Crystals with the zinc-blende structure compared by volumes per atom

This table gives calculated values of the volumes per atom for 15 crystals with the zinc-blende structure, obtained with revPBE+D3(BJ) in the unnamed code. Unlike the calculated properties, the mean atomic mass requires nothing beyond the formula.

| crystal | mean atomic mass (u) | volume per atom (Å³) |
|---|---|---|
| HgTe | 164.1 | 34.60 |
| CdTe | 120.0 | 34.14 |
| CdSe | 95.7 | 28.23 |
| HgS | 116.3 | 25.62 |
| InP | 72.9 | 25.32 |
| CdS | 72.2 | 24.85 |
| GaAs | 72.3 | 22.55 |
| ZnSe | 72.2 | 22.28 |
| GaP | 50.3 | 19.89 |
| ZnS | 48.7 | 19.15 |
| MnS | 43.5 | 14.59 |
| BAs | 42.9 | 13.32 |
| GaN | 41.9 | 11.48 |
| BP | 20.9 | 11.27 |
| SiC | 20.0 | 10.17 |

- With some exceptions, the crystals with higher mean atomic masses are also those with larger volumes per atom.
- The tendency does not hold for HgS and CdSe. The mean atomic mass of HgS, 116.3 u, is higher than that of CdSe, 95.7 u, but its volume per atom, 25.62 Å³, is smaller than the 28.23 Å³ of CdSe.
- The volume per atom increases at each step of the series GaN 11.48 Å³, GaP 19.89 Å³, GaAs 22.55 Å³, in which only one element changes, moving down a group of the periodic table.
- No crystal in the table exceeds the volume per atom of HgTe, which is 34.60 Å³, and none falls below that of SiC, which is 10.17 Å³.
- The mean volume per atom is 29.07 Å³ for the 3 crystals that contain cadmium and 19.19 Å³ for all others.